Minimum direct gap, surface energy and ionisation energy of films that contain tantalum

The table lists minimum direct gap, surface energy and ionisation energy for 13 films that contain tantalum, calculated at the r2SCAN level with VASP.

| crystal | crystal structure | film | minimum direct gap (eV) | surface energy (J/m²) | ionisation energy (eV) |
|---|---|---|---|---|---|
| Mg2TaN3(010) | C2/m | 9.2 Å | 0.8 | 3.276 | 4.7 |
| Ta2ZnO6(001) | P4_2/mnm | 9.2 Å | 3.4 | 1.990 | 8.1 |
| TaAlO4(100) | C2/m | 17.4 Å | 4.3 | 1.690 | 7.9 |
| Zr2TaSiC4(11-20) | P3m1 | 6.8 Å | 0.2 | 1.600 | 3.4 |
| TaInO4(001) | P2/c | 7.8 Å | 3.2 | 1.576 | 6.9 |
| TaRhO4(110) | I4_1md | 7.1 Å | 0.8 | 1.558 | 6.9 |
| Li2TaNbO6(11-20) | R-3 | 7.7 Å | 3.2 | 1.313 | 7.2 |
| TaNO(001) | C2/m | 6.4 Å | 2.4 | 1.234 | 6.2 |
| LiTaO3(11-20) | R3c | 5.2 Å | 4.4 | 1.211 | 6.6 |
| ScTaO4(100) | I-4m2 | 7.8 Å | 4.3 | 0.899 | 7.4 |
| Ta2O5(010) | Cmmm | 13.1 Å | 2.4 | 0.793 | 5.9 |
| LaTaSiGeO8(100) | I-4m2 | 6.9 Å | 3.4 | 0.727 | 7.4 |
| TaTlS3(010) | Pnma | 6.9 Å | 2.3 | 0.211 | 6.3 |

Mg2TaN3(010) has the highest surface energy (3.276 J/m²), TaTlS3(010) the lowest (0.211 J/m²). The minimum direct gap appears unrelated to the surface energy within this set. Zr2TaSiC4(11-20) and TaInO4(001) have nearly the same surface energy (1.600 J/m² and 1.576 J/m²) but clearly different minimum direct gaps (0.2 eV and 3.2 eV).